The table lists the density, volume per atom and lattice parameter b of 8 crystals of space group Fmmm that contain indium, calculated with PBE in GPAW 26.7.0.

```
crystal    density (g/cm³)  volume per atom (Å³)  b (Å)
In2H2Cl3F             3.28                22.619   9.43
Ca2InGe               4.26                26.080   9.74
Al5GaIn2              4.58                19.667   8.03
InTlAsCl              5.99                29.776  10.99
AlGa5In2              6.05                20.754   8.28
InTlAsBr              6.35                30.997  11.19
AlInCu                6.43                17.682   8.96
InTlAsI               6.48                33.375  11.58
```

At the ends of the range of the lattice parameter b stand InTlAsI (11.58 Å) and Al5GaIn2 (8.03 Å). The lattice parameter b and the volume per atom tend to rise together, with a larger lattice parameter b usually accompanied by a larger volume per atom.

An exception is seen for AlInCu and Al5GaIn2: AlInCu has the larger lattice parameter b of the two (8.96 Å against 8.03 Å), yet its volume per atom is smaller (17.682 Å³ against 19.667 Å³). Averaged over the 3 crystals that contain thallium, the lattice parameter b is 11.25 Å. For the remaining crystals the average is 8.89 Å.